### Density of states near the Fermi level and work function in films with (101) faces

The following table contains calculated density of states near the Fermi level and work function for 10 films with (101) faces. The calculations used LDA as implemented in CP2K 2026.2. These calculations used structures relaxed in advance with PBEsol.

```
crystal        crystal structure    film  DOS within 0.2 eV of the Fermi level (states/eV per atom)  work function (eV)
Zr2Fe(101)                I4/mcm   4.2 Å                                                        1.2                 3.9
LaMn2Si2(101)             I4/mmm   3.7 Å                                                        1.0                 4.8
MnAl(101)                 P4/mmm   8.5 Å                                                        0.8                 4.7
CoNiSi4(101)              P4/mmm   9.2 Å                                                        0.2                 5.2
TlNi2S2(101)              I4/mmm   7.1 Å                                                        0.9                 4.9
VSb2(101)                 I4/mcm   4.2 Å                                                        0.9                 4.5
Al3Cu2(101)               I4/mmm   8.2 Å                                                        0.4                 4.5
Zr2Ga(101)                I4/mcm  10.5 Å                                                        1.0                 3.9
Y2BiO2(101)               I4/mmm   3.7 Å                                                        0.3                 3.8
LaCo2P2(101)              I4/mmm  10.6 Å                                                        0.8                 4.7
```

Among the crystals listed, the work function gives no clear indication of the density of states near the Fermi level. The density of states near the Fermi level ranges from 0.2 states/eV per atom for CoNiSi4(101) to 1.2 states/eV per atom for Zr2Fe(101).